Computed maximum atomic spin moment, density and mean nearest-neighbour distance of crystals that contain iron

We run VASP 6.6.1 with PBEsol on 18 crystals that contain iron and report their calculated maximum atomic spin moment, density and mean nearest-neighbour distance in the table.

| crystal | structure | max. spin moment of an atom (μB) | density (g/cm³) | mean nearest-neighbour distance (Å) |
|---|---|---|---|---|
| MgFe4NiO8 | F-43m | 1.1 | 5.51 | 1.9149 |
| MnFeGe4 | I422 | 1.4 | 7.99 | 2.4964 |
| Fe4Si3Pb | R3 | 1.5 | 8.50 | 2.3334 |
| Mn3Fe3GeSn | P-6m2 | 1.8 | 8.83 | 2.4865 |
| SrFeNO2 | P4/mmm | 1.9 | 5.73 | 2.0257 |
| Fe6Ge2C | P-62m | 2.2 | 8.44 | 2.2337 |
| Sr2YFeO6 | Fm-3m | 2.3 | 5.39 | 2.0704 |
| Mn2Fe2CoNi3 | P4mm | 2.4 | 9.07 | 2.4186 |
| Fe2Si | P-3m1 | 2.5 | 7.44 | 2.3596 |
| Fe3Ni3Pt2 | Pmmm | 2.8 | 12.66 | 2.5605 |
| TlFeAg2S4 | I-4 | 3.0 | 5.66 | 2.3236 |
| Fe3NiPdPt | P4mm | 3.0 | 11.48 | 2.4844 |
| FeGeSeS | Pmc2_1 | 3.2 | 5.54 | 2.4579 |
| Sc2FeRuO6 | R3 | 3.5 | 5.28 | 1.9986 |
| HfTiFeNiO6 | R3 | 3.6 | 6.84 | 1.9640 |
| Ti2FeNiO6 | R3 | 3.6 | 5.09 | 1.9144 |
| FeSbO4 | I-4m2 | 3.7 | 5.40 | 1.9847 |
| GdMgFe4 | F-43m | 6.7 | 7.83 | 2.6147 |

The table places GdMgFe4 at the top in mean nearest-neighbour distance, with 2.6147 Å, and Ti2FeNiO6 at the bottom, with 1.9144 Å. A larger mean nearest-neighbour distance tends to go with a higher density in this set.

FeGeSeS and Fe6Ge2C run against this tendency: FeGeSeS has the larger mean nearest-neighbour distance of the two (2.4579 Å against 2.2337 Å), yet its density, 5.54 g/cm³, is lower than that of Fe6Ge2C, 8.44 g/cm³. Another exception involves GdMgFe4 and Mn2Fe2CoNi3. Although the mean nearest-neighbour distance of GdMgFe4 is larger (2.6147 Å against 2.4186 Å), the density of GdMgFe4 is lower than that of Mn2Fe2CoNi3 (7.83 g/cm³ against 9.07 g/cm³).